**Calculated density of states near the Fermi level, substitution energy, distance to the site's neighbours and change in volume per atom of point defects in crystals that contain strontium**

We calculated the density of states near the Fermi level, substitution energy, distance to the site's neighbours and change in volume per atom of 15 point defects in crystals that contain strontium with PBEsol, using VASP 6.6.1. The values are collected below.

```
crystal    crystal structure                      defect  DOS within 0.4 eV of the Fermi level (states/eV per atom)  substitution energy (eV)  mean distance to neighbours (Å)  change in volume (%)
Sr3CrN3               P6_3/m  Cu-doped, cell of 28 atoms                                                        0.2                      2.90                           1.9760                -0.916
SrPd3O4                Pm-3n   N-doped, cell of 32 atoms                                                        0.3                      2.87                           1.9728                -0.032
SrCu4As2                R-3m   K-doped, cell of 28 atoms                                                        0.2                      1.50                           3.3523                 1.097
SrMgCuSb2               P3m1  Ge-doped, cell of 30 atoms                                                        0.5                      0.98                           2.5847                -1.174
SrAl2Si2               P-3m1  Cd-doped, cell of 30 atoms                                                        0.2                      0.62                           2.6469                 1.070
SrPd2            cubic Laves  Ag-doped, cell of 24 atoms                                                        0.4                      0.49                           2.7627                 1.018
SrAg4SbAs                R3m  Ge-doped, cell of 28 atoms                                                        0.2                      0.47                           2.6747                 0.233
SrAg4Sb2                R-3m  Bi-doped, cell of 28 atoms                                                        0.2                      0.39                           3.1026                 0.596
Ba3SrSi8                C2/m  In-doped, cell of 36 atoms                                                        0.4                      0.31                           2.5663                 1.631
SrNb3O6                  R3m  Ba-doped, cell of 70 atoms                                                        0.4                      0.07                           2.6746                 0.355
SrLi2            cubic Laves  Na-doped, cell of 48 atoms                                                        0.8                      0.04                           3.7695                -1.225
BaSrSi4                 P2/m  Ge-doped, cell of 24 atoms                                                        0.3                     -0.13                           2.4750                 0.620
SrMnCoAs2              I-4m2  Ni-doped, cell of 25 atoms                                                        0.7                     -0.41                           2.3446                -0.141
SrMn2As2               P-3m1   P-doped, cell of 30 atoms                                                        0.8                     -0.53                           2.2883                -1.126
SrAg2Si2              I4/mmm  La-doped, cell of 25 atoms                                                        0.3                     -0.87                           3.3198                -0.572
```

The distance to the site's neighbours is largest for Na-doped SrLi2 and smallest for N-doped SrPd3O4, with values of 3.7695 Å and 1.9728 Å. In this set, the distance to the site's neighbours does not follow the substitution energy in any clear way. Only neutral defects are considered. Their energies assume atoms are exchanged with the pure elements.